Calculated work function, mean nearest-neighbour distance and density of states near the Fermi level of films with (111) faces

For 14 films with (111) faces, work function, mean nearest-neighbour distance and density of states near the Fermi level were computed. The method was PBE, and the program was VASP. The table shows the results.

| crystal | crystal structure | film | work function (eV) | mean nearest-neighbour distance (Å) | DOS within 0.2 eV of the Fermi level (states/eV per atom) |
|---|---|---|---|---|---|
| PdSe2(111) | Pa-3 | 10.9 Å | 5.399 | 2.5304 | 0.7 |
| Ni3Pd(111) | – | 8 Å, Ni at the surface | 5.001 | 2.5246 | 1.8 |
| FeCu(111) | – | 8 Å, Fe at the surface | 5.125 | 2.5216 | 1.0 |
| Lu2Ga3Tl3(111) | – | 10 Å, Tl at the surface | 3.958 | 2.9491 | 0.5 |
| ScPt3(111) | – | 9 Å, Sc at the surface | 4.862 | 2.7837 | 1.0 |
| ZrIr3(111) | Cu3Au type | 4.6 Å | 4.380 | 2.6879 | 0.8 |
| AlGaAu(111) | – | 7 Å, Al at the surface | 4.201 | 2.6245 | 0.4 |
| LaBi3(111) | Cu3Au type | 5.8 Å | 3.792 | 3.3951 | 0.9 |
| Co(111) | Fd-3m | 5.6 Å | 4.959 | 2.3507 | 1.4 |
| Be2B(111) | antifluorite | 15.8 Å | 4.104 | 1.9489 | 0.3 |
| Ni(111) | – | 10 Å, Ni at the surface | 5.030 | 2.4700 | 1.8 |
| GaInAu(111) | – | 7 Å, In at the surface | 3.790 | 2.7194 | 0.4 |
| Pd(111) | fcc | 11.4 Å | 5.232 | 2.7816 | 2.3 |
| Ni3Sb2As4(111) | – | 10 Å, Sb at the surface | 4.434 | 2.5411 | 0.6 |

The density of states near the Fermi level is highest for Pd(111) (2.3 states/eV per atom) and lowest for Be2B(111) (0.3 states/eV per atom). Where the density of states near the Fermi level is higher, the work function is mostly larger too. Co(111) and PdSe2(111) break the trend. The density of states near the Fermi level is higher for Co(111) (1.4 states/eV per atom) than for PdSe2(111) (0.7 states/eV per atom). The work function is smaller for Co(111) (4.959 eV) than for PdSe2(111) (5.399 eV).